Consider the following 8 crystals of space group Pc. Their maximum zone-centre phonon frequency without LO shift, minimum optical phonon frequency, lattice parameter a and band gap were calculated using the unnamed plane-wave code at the PBEsol level, and the results are given in the table.

```
crystal     max. phonon at Γ, no LO shift (cm⁻¹)  min. optical phonon at Γ (cm⁻¹)   a (Å)  band gap (eV)
ZrSnO4                                       738                            127.1  5.1470            3.0
PdPtCl4                                      361                             37.8  5.6927            1.2
PdPtBr4                                      263                             32.3  6.2306            1.0
PdPtI4                                       220                             32.2  6.7697            0.7
TaNbP2                                       414                            136.6  4.6877            0.0
TiVO4                                        744                            134.3  5.4133            0.0
ZrWO4                                        694                            126.4  5.0313            0.0
La2ZnPd2Sn                                   212                             38.0  5.9472            0.0
```

- As a general tendency, where the minimum optical phonon frequency is higher, the lattice parameter a is smaller.
- Compare TiVO4 with ZrWO4. The minimum optical phonon frequency of TiVO4 is higher (134.3 cm⁻¹ against 126.4 cm⁻¹), while its lattice parameter a is larger (5.4133 Å against 5.0313 Å).
- At one end of the range of minimum optical phonon frequencies stands TaNbP2, with 136.6 cm⁻¹. At the other end is PdPtI4, with 32.2 cm⁻¹.
- Where only one element changes, moving down its group, the minimum optical phonon frequency decreases each time: PdPtCl4 37.8 cm⁻¹, PdPtBr4 32.3 cm⁻¹, PdPtI4 32.2 cm⁻¹.
- Averaged over the 4 crystals that contain palladium, the minimum optical phonon frequency comes to 35.1 cm⁻¹, compared with 131.1 cm⁻¹ for the rest.

As a rule, PBEsol gives band gaps that are smaller than those measured.